### Calculated maximum shift of a host atom, maximum gap near the Fermi level and outward shift of the neighbours for a set of point defects in crystals that contain caesium

The following table reports calculated values of the maximum shift of a host atom, maximum gap near the Fermi level and outward shift of the neighbours for 13 point defects in crystals that contain caesium, obtained at the PBEsol level in VASP 6.6.1.

| crystal | crystal structure | defect | max. shift of a host atom (Å) | max. gap near the Fermi level (eV) | mean outward shift of neighbours (Å) |
|---|---|---|---|---|---|
| Cs2CdPbF6 | Fm-3m | Cs vacancy, cell of 39 atoms | 0.176 | 3.59 | 0.18 |
| CsBr | rock salt | Cs vacancy, cell of 31 atoms | 0.155 | 4.37 | 0.15 |
| CsCaF3 | cubic perovskite | Cs vacancy, cell of 34 atoms | 0.143 | 7.09 | 0.13 |
| Cs2HfF6 | P-3m1 | Cs vacancy, cell of 26 atoms | 0.179 | 7.51 | 0.08 |
| Cs2InAgCl6 | Fm-3m | Cs vacancy, cell of 29 atoms | 0.105 | 0.83 | 0.06 |
| CsBe2BO3F2 | R32 | F vacancy, cell of 35 atoms | 0.061 | 4.68 | 0.06 |
| CsRbI2 | P4/mmm | Cs-on-Rb antisite, cell of 32 atoms | 0.042 | 3.49 | 0.04 |
| CsRbSnCl6 | F-43m | Cs-on-Rb antisite, cell of 36 atoms | 0.034 | 2.53 | 0.03 |
| CsSb2Se4 | P-1 | Se-on-Sb antisite (3-fold site), cell of 28 atoms | 0.760 | 0.48 | 0.01 |
| CsI | rock salt | I vacancy, cell of 31 atoms | 0.004 | 3.32 | 0.00 |
| Cs2ScAgCl6 | Fm-3m | Ag-on-Cs antisite, cell of 30 atoms | 0.845 | 2.99 | -0.02 |
| Cs2SiAs2 | Ibam | Cs vacancy, cell of 29 atoms | 0.317 | 1.12 | -0.06 |
| CsAsSe2 | P2_1/c | Se vacancy (site 4 of 4), cell of 31 atoms | 2.295 | 0.93 | -0.37 |

Of the crystals in the table, the Cs vacancy in Cs2CdPbF6 has the largest outward shift of the neighbours, at 0.18 Å, while the Se vacancy in CsAsSe2 has the smallest, at -0.37 Å. In most of these crystals a larger outward shift of the neighbours is matched by a larger maximum gap near the Fermi level, although this holds as a tendency rather than a rule. A counterexample is provided by the Cs vacancy in Cs2InAgCl6, whose outward shift of the neighbours is larger than that of the I vacancy in CsI (0.06 Å against 0.00 Å) while its maximum gap near the Fermi level is smaller (0.83 eV against 3.32 eV). Averaged over the 4 crystals that contain fluorine, the outward shift of the neighbours is 0.11 Å, while the other crystals average -0.02 Å.